**Data brief: density of states near the Fermi level and work function of films with (100) faces**

The table lists the density of states near the Fermi level and work function of 8 films with (100) faces, calculated with PBEsol in GPAW 26.7.0. The geometries came from an earlier relaxation with PBE.

```
crystal	crystal structure	film	DOS within 0.2 eV of the Fermi level (states/eV per atom)	work function (eV)
InBi(100)	P4/nmm	14.9 Å	0.43	4.06
TiSi2(100)	Fddd	7.2 Å	0.64	3.92
ScAuGe(100)	P4/nmm	7.1 Å	0.72	3.77
HfW(100)	Cmmm	8.3 Å	1.23	3.71
TiGa3(100)	I4/mmm	9.5 Å	0.72	4.46
Pd2SiGe(100)	Pmn2_1	8.7 Å	0.41	4.69
In2Au(100)	P4/nmm	8.9 Å	0.43	4.18
BaNi2As2(100)	I4/mmm	8.3 Å	0.87	3.76
```

Crystals with a higher density of states near the Fermi level mostly had a smaller work function. An exception appeared between TiGa3(100) and InBi(100). The density of states near the Fermi level was 0.72 states/eV per atom for TiGa3(100) and 0.43 states/eV per atom for InBi(100), but the work function was 4.46 eV and 4.06 eV, so the work function of TiGa3(100) was larger. Pd2SiGe(100) had the largest work function, at 4.69 eV, and HfW(100) the smallest, at 3.71 eV.